**Tabulated formation energy, volume per atom and density for crystals that contain zinc**

Here we turn to 8 crystals that contain zinc. Their formation energy, volume per atom and density, as listed in the table, come from calculations with PBE performed in GPAW. Unlike the other columns, the mean atomic mass requires no calculation, since it is fixed by the formula.

| crystal | structure | formation energy (eV/atom) | volume per atom (Å³) | mean atomic mass (u) | density (g/cm³) |
|---|---|---|---|---|---|
| ZnTl2I3Cl | P2_1 | -0.86 | 41.745 | 127.2 | 5.06 |
| Zn3HgTe4 | P3m1 | -0.38 | 31.035 | 113.4 | 6.07 |
| MgZn5Sn2Te8 | P3m1 | -0.38 | 33.431 | 100.6 | 5.00 |
| ZnSnSeS | P3m1 | -0.45 | 29.078 | 73.8 | 4.21 |
| La2Zn17 | R-3m | -0.26 | 16.790 | 73.1 | 7.23 |
| Zr2V3Zn | R-3m | -0.03 | 16.706 | 66.8 | 6.64 |
| ZnCo2S4 | spinel | -0.53 | 15.996 | 44.5 | 4.62 |
| MgZnSiO4 | Imma | -2.29 | 9.887 | 26.0 | 4.36 |

The volume per atom ranges from 9.887 Å³ for MgZnSiO4 to 41.745 Å³ for ZnTl2I3Cl. Broadly speaking, mean atomic mass and volume per atom move together: the crystals whose mean atomic mass is higher mostly show a larger volume per atom. A comparison of Zn3HgTe4 with MgZn5Sn2Te8 runs the other way. With 113.4 u against 100.6 u, the mean atomic mass of Zn3HgTe4 is higher, while its volume per atom, 31.035 Å³ against 33.431 Å³, is smaller.